Here are calculated values for 10 films that contain selenium, covering mean nearest-neighbour distance and surface energy, obtained with PET-OMat-S using UPET 0.3.1.

\begin{tabular}{lrrrr}
\hline
crystal & crystal structure & film & mean nearest-neighbour distance (Å) & surface energy (J/m²) \\
\hline
ZnCdSeS(11-20) & R3m & 6.0 Å & 2.441 & 0.256 \\
InAgSe2(110) & I-42d & 8.6 Å & 2.592 & 0.263 \\
Zn4CdSe5(11-20) & R3m & 4.0 Å & 2.424 & 0.212 \\
Cr3Se4(110) & C2/m & 3.5 Å & 2.434 & 0.386 \\
PdSe2(111) & Pa-3 & 3.6 Å & 2.399 & 0.575 \\
AlInTl2Se4(100) & I-42m & 12.0 Å & 2.689 & 0.108 \\
InCuSe2(110) & I-42d & 10.2 Å & 2.451 & 0.321 \\
BaSe(001) & rock salt & 6.6 Å & 3.215 & 0.273 \\
Pb6SeS5(010) & C2/m & 6.3 Å & 2.767 & 0.565 \\
Ni2SeS(11-20) & P-6m2 & 7.0 Å & 2.260 & 0.248 \\
\hline
\end{tabular}

Of all the entries, PdSe2(111) shows the highest surface energy (0.575 J/m²) and AlInTl2Se4(100) the lowest (0.108 J/m²). In this table the mean nearest-neighbour distance and the surface energy show no clear relation to each other. Zn4CdSe5(11-20) and PdSe2(111) have nearly the same mean nearest-neighbour distance (2.424 Å and 2.399 Å), yet their surface energy differs clearly, at 0.212 J/m² and 0.575 J/m².